**Band gap and effective electron mass across crystals that contain iridium**

The band gap and effective electron mass in this table come from LDA calculations in GPAW 26.7.0 and cover 6 crystals that contain iridium. The mean atomic mass needs no calculation and follows directly from each formula.

| crystal | band gap (eV) | electron mass (mₑ) | mean atomic mass (u) |
|---|---|---|---|
| IrPS (Pmn2_1) | 1.1 | 0.42 | 85 |
| NbIrS (Pmn2_1) | 0.4 | 0.61 | 106 |
| TiIrSb (half-Heusler) | 0.8 | 0.61 | 121 |
| ZrIrSb (half-Heusler) | 1.4 | 0.39 | 135 |
| Hf2AgIrSn2 (R3m) | 0.8 | 0.43 | 149 |
| HfIrSb (half-Heusler) | 1.2 | 0.24 | 164 |

- TiIrSb 0.61 mₑ, ZrIrSb 0.39 mₑ, HfIrSb 0.24 mₑ: replacing one element by heavier members of its group lowers the effective electron mass at every step.
- I see a general tendency for a larger band gap to go with a smaller effective electron mass.
- One case against the trend: for ZrIrSb the band gap is 1.4 eV and the effective electron mass is 0.39 mₑ, for HfIrSb the band gap is 1.2 eV and the effective electron mass is 0.24 mₑ. The larger band gap here comes with the larger effective electron mass.

Band gaps from LDA usually fall below the measured ones.